**Computed gap between filled and empty levels and maximum atomic spin moment for aluminium-doped crystals that contain oxygen**

Using LDA as implemented in CP2K, we obtain the gap between filled and empty levels and maximum atomic spin moment of 6 aluminium-doped crystals that contain oxygen, shown in the table. The calculations start from structures relaxed with PBEsol.

| crystal | crystal structure | defect | gap between filled and empty levels (eV) | max. spin moment of an atom (μB) |
|---|---|---|---|---|
| ScFeBi2O6 | R3 | Al-doped, cell of 40 atoms | 0.995 | 4.080 |
| In2SiGeO7 | Cm | Al-doped, cell of 44 atoms | 0.269 | 0.412 |
| GeC3O8 | C2 | Al-doped, cell of 24 atoms | 0.116 | 0.302 |
| SiO2 | P3_221 | Al-doped, cell of 54 atoms | 0.031 | 0.200 |
| SiGeO4 | C222_1 | Al-doped, cell of 24 atoms | 0.029 | 0.185 |
| ZrSiO4 | F-43m | Al-doped, cell of 24 atoms | 0.000 | 0.150 |

The order by gap between filled and empty levels matches the order by maximum atomic spin moment for every crystal in the table. With 0.995 eV, Al-doped ScFeBi2O6 tops the table in gap between filled and empty levels, and Al-doped ZrSiO4 comes last with 0.000 eV.